We calculate the electron affinity, minimum direct gap and ionisation energy of 7 sheets that contain zirconium with HSE06 in VASP, and the table below gives the results. Before these calculations, PBE+D3(BJ) relaxes all crystal structures.

```
crystal           form  electron affinity (eV)  minimum direct gap (eV)  ionisation energy (eV)
ZrGeTe4       2 layers                    4.00                    1.037                   4.976
ZrHf2Se6      2 layers                    4.94                    1.187                   5.944
ZrHfSe4       2 layers                    4.98                    0.985                   5.945
ZrHf3Se8      2 layers                    4.91                    1.055                   5.949
ZrHfS4    single layer                    5.03                    1.941                   6.939
ZrBrN     single layer                    4.31                    3.148                   6.949
ZrSnS4        3 layers                    6.21                    1.717                   7.172
```

The minimum direct gap ranges from 0.985 eV for ZrHfSe4 to 3.148 eV for ZrBrN. We see minimum direct gap and ionisation energy move together in most rows: a crystal with a larger minimum direct gap usually has a higher ionisation energy. ZrGeTe4 and ZrHfSe4 go against this tendency. The minimum direct gap of ZrGeTe4 is larger (1.037 eV against 0.985 eV), yet its ionisation energy is lower (4.976 eV against 5.945 eV).